For this table we took 16 crystals that contain lithium and ran r2SCAN+D3(BJ) calculations in VASP to get their band gap and effective electron mass. Unlike the other columns, the mean atomic mass needed no calculation, since the formula fixed it.

| crystal | structure | band gap (eV) | electron mass (mₑ) | mean atomic mass (u) |
|---|---|---|---|---|
| LiCl | rock salt | 7.60 | 0.5 | 21.20 |
| LiH3CO3 | Pna2_1 | 5.77 | 2.9 | 8.75 |
| NaLiC2 | Imm2 | 3.76 | 0.8 | 13.49 |
| Li2S | rutile | 3.18 | 0.5 | 15.31 |
| LiGeBS4 | I-4 | 2.98 | 1.1 | 31.23 |
| Li2TeO3 | Cmm2 | 2.80 | 0.8 | 31.58 |
| LiBiSCl2 | Cmcm | 2.75 | 0.4 | 63.78 |
| Li3AgCl4 | Pm-3m | 2.29 | 0.3 | 33.81 |
| LiH3Se3C | Pna2_1 | 2.21 | 4.4 | 32.36 |
| LiGeBSe4 | I-4 | 2.14 | 0.7 | 58.04 |
| LiLa4AuO8 | Cmmm | 2.08 | 1.3 | 63.40 |
| LiAgCl2 | P4/mmm | 1.92 | 0.3 | 46.43 |
| Li3AgBr4 | Pm-3m | 1.78 | 0.3 | 56.04 |
| LiAg3Cl4 | Pm-3m | 1.63 | 0.3 | 59.04 |
| LiAg3Br4 | Pm-3m | 1.38 | 0.2 | 81.27 |
| LiSbSe2 | R-3m | 0.85 | 0.2 | 71.66 |

Of all the crystals, LiCl had the largest band gap, 7.60 eV, and LiSbSe2 had the smallest band gap, 0.85 eV. When we lined up band gap against mean atomic mass, the crystals with a larger band gap mostly had a lower mean atomic mass, though not in every case.

One exception was LiBiSCl2 against LiAgCl2. LiBiSCl2 had the larger band gap (2.75 eV against 1.92 eV), yet its mean atomic mass was higher, 63.78 u against 46.43 u. The band gap alone did not settle the mean atomic mass. Li2TeO3 at 2.80 eV and LiBiSCl2 at 2.75 eV were close in band gap, yet their mean atomic masses were 31.58 u and 63.78 u.

Whether each of these crystals can be made was not something these calculations could answer, and some of them exist only on paper.